The table below lists the maximum atomic spin moment and mean nearest-neighbour distance of 6 films with (101) faces, calculated with PBEsol in Quantum ESPRESSO.

| crystal | crystal structure | film | max. spin moment of an atom (μB) | mean nearest-neighbour distance (Å) |
|---|---|---|---|---|
| BaCo2As2(101) | I4/mmm | 7.4 Å | 0.0 | 2.458 |
| CaCo2As2(101) | – | 11 Å, As at the surface | 0.2 | 2.384 |
| Cu3SeO2(101) | – | 8 Å, Se at the surface | 0.3 | 1.966 |
| Cu3SO2(101) | – | 8 Å, S at the surface | 0.3 | 1.941 |
| LaMn2Si2(101) | I4/mmm | 7.4 Å | 2.5 | 2.437 |
| BaMn2AsP(101) | – | 7 Å, As at the surface | 2.7 | 2.453 |

Mean nearest-neighbour distance and maximum atomic spin moment do not appear to be related in any clear way here.